This table gives calculated values of Young's modulus, bulk modulus, minimum optical phonon frequency and maximum zone-centre phonon frequency without LO shift for 9 crystals of three elements. The calculations were done with SevenNet-0 in SevenNet 0.13.0.

```
crystal	Young's modulus (GPa)	bulk modulus (GPa)	min. optical phonon at Γ (cm⁻¹)	max. phonon at Γ, no LO shift (cm⁻¹)
AlCuO2 (R-3m)	184.4	163.7	-118.93	634
MnAl4Pt (I4/mmm)	90.3	104.1	-90.71	324
Co2PtSi6 (P-3m1)	57.2	163.5	43.21	411
Mg2TeSe (Pmn2_1)	36.6	38.0	44.35	260
WMoSi4 (P2)	114.4	205.2	65.12	341
MgCoAu (Amm2)	67.5	91.3	72.89	297
Sc2Os2O7 (Fd-3m)	191.6	206.6	84.10	680
AlInO3 (Cc)	98.4	84.8	92.48	769
Fe2SiGe (P2_1)	130.9	137.5	100.78	372
```

The bulk modulus ranges from 38.0 GPa for Mg2TeSe up to 206.6 GPa for Sc2Os2O7. Broadly speaking, where the Young's modulus is higher, the bulk modulus is higher as well. Compared with Co2PtSi6, AlInO3 has the higher Young's modulus (98.4 GPa against 57.2 GPa), yet its bulk modulus of 84.8 GPa is lower than the 163.5 GPa of Co2PtSi6. Among the crystals in the table, 3 contain silicon. Their mean bulk modulus is 168.7 GPa, whereas the mean for the others is 114.8 GPa.

A word on reading the table: phonon frequencies listed as negative are really imaginary frequencies. Whenever one appears, the structure is not stable in this form.